Table of formation energy, bulk modulus and transverse speed of sound for crystals of space group Pm

Values of formation energy, bulk modulus and transverse speed of sound are given for 8 crystals of space group Pm. All were calculated with PET-OMat-S in UPET.

```
crystal,formation energy (eV/atom),bulk modulus (GPa),transverse speed of sound (km/s)
TiTa2Nb3C6,-0.646,291.58,4.24
CoNi2IrSi4,-0.540,179.06,3.00
AlGa2As3,-0.380,61.74,2.93
AlGa5As5N,-0.290,68.58,2.89
Al4Ga2Sb3As2P,-0.256,55.86,2.81
RhRu3W2Mo2,0.043,259.75,2.46
Ga2In2As3N,-0.086,60.83,2.39
V3Bi3N8,-0.021,54.62,1.82
```

The highest transverse speed of sound in the table belongs to TiTa2Nb3C6 (4.24 km/s), the lowest transverse speed of sound to V3Bi3N8 (1.82 km/s). The table shows a tendency for the transverse speed of sound to be lower in crystals whose formation energy is higher. The tendency does not hold in every case. Compare RhRu3W2Mo2 and Ga2In2As3N: the former has the higher formation energy (0.043 eV/atom against -0.086 eV/atom), but its transverse speed of sound is higher (2.46 km/s against 2.39 km/s). Splitting the table into the 3 crystals that contain nitrogen and the rest gives a mean transverse speed of sound of 2.37 km/s for the first group and 3.09 km/s for the second.